## Minimum optical phonon frequency and density calculated for crystals that contain oxygen

The table summarizes the minimum optical phonon frequency and density computed for 11 crystals that contain oxygen, using the MACE-MPA-0+D3(BJ) method as implemented in MACE.

| crystal | structure | min. optical phonon at Γ (cm⁻¹) | density (g/cm³) |
|---|---|---|---|
| Lu2GaInO6 | P-3m1 | −124.0 | 7.8 |
| TiSi2CO8 | P3 | −105.0 | 2.3 |
| GaInO3 | P6_3/mmc | 82.0 | 6.5 |
| Sc3TaO7 | C222_1 | −60.8 | 5.5 |
| LaAl2BiO6 | P-3m1 | 70.1 | 6.3 |
| Ba2YTaO6 | P4/mmm | −175.9 | 6.9 |
| BaO2 | I4/mmm | 170.5 | 5.5 |
| LuYTa2O8 | P2 | 94.8 | 8.6 |
| ScTa3O9 | Pnma | 13.7 | 8.3 |
| MnGa2O4 | spinel | 120.2 | 5.5 |
| KScZr2O6 | Amm2 | 59.7 | 4.2 |

The upper end of the minimum optical phonon frequency range is occupied by BaO2 (170.5 cm⁻¹) and the lower end by Ba2YTaO6 (−175.9 cm⁻¹). The densities are not ordered in any evident manner by the minimum optical phonon frequencies. A negative frequency in the table is to be read as an imaginary one, and it signifies that the structure is unstable in this form. Whether all of these crystals can be synthesised is not established by calculations of this kind, and some are known only in theory.